On the band gap, volume per atom and lattice parameter b of crystals of space group Pnma that contain chlorine

For 10 crystals of space group Pnma that contain chlorine, the band gap, volume per atom and lattice parameter b were calculated in GPAW with PBEsol, and the table collects the results.

| crystal | band gap (eV) | volume per atom (Å³) | b (Å) |
|---|---|---|---|
| KClO4 | 5.753 | 15.1 | 5.653 |
| SrCl2 | 5.254 | 24.9 | 4.487 |
| BaCl2 | 4.860 | 28.4 | 4.682 |
| PbCl2 | 3.708 | 25.4 | 4.477 |
| CsPbCl3 | 3.133 | 32.3 | 4.399 |
| CsSnCl3 | 3.017 | 30.8 | 4.248 |
| SnCl2 | 2.927 | 25.3 | 4.311 |
| TlPbCl3 | 2.601 | 28.3 | 4.418 |
| CdBiS2Cl | 1.893 | 23.1 | 3.952 |
| KFeCl3 | 0.000 | 22.3 | 3.661 |

As a tendency, crystals with a larger band gap also showed a larger lattice parameter b. CsSnCl3 and TlPbCl3 went against this. CsSnCl3 had the larger band gap, 3.017 eV against 2.601 eV, but its lattice parameter b, 4.248 Å, was smaller than the 4.418 Å of TlPbCl3. Of all entries, the lattice parameter b was largest for KClO4 (5.653 Å) and smallest for KFeCl3 (3.661 Å).